Below are the degree of spin polarisation near the Fermi level and volume per atom of 12 crystals of space group Pmmm. We calculated them with PBE, using VASP.

| crystal | degree of spin polarisation (%) | volume per atom (Å³) |
|---|---|---|
| CaFeSO | 71 | 16.9 |
| Co2NiIr | 27 | 11.9 |
| CoNiCuPt | 69 | 12.5 |
| CoNi2Pt | 69 | 12.2 |
| Mn2Al4NiHg | 6 | 14.4 |
| Ga2Fe3Ag3 | 45 | 14.9 |
| CoCu3 | 64 | 11.7 |
| Fe2CoPt | 70 | 12.8 |
| CoCuAgPt | 69 | 14.3 |
| CoAgW2 | 20 | 14.9 |
| BaSrZrRuO6 | 65 | 13.8 |
| MnCoNi5Pt | 46 | 11.8 |

The volume per atom says little about the degree of spin polarisation near the Fermi level here. The two do not follow each other in any clear way. Co2NiIr and CoCu3 have almost the same volume per atom: 11.9 Å³ and 11.7 Å³. Their degree of spin polarisation near the Fermi level differs clearly, 27 % against 64 %. Take the averages. The 8 crystals that contain cobalt come to 12.8 Å³ in volume per atom, and the rest to 15.0 Å³.

Not all of these crystals are known to be makeable. Some exist only on paper, and these calculations do not settle the matter.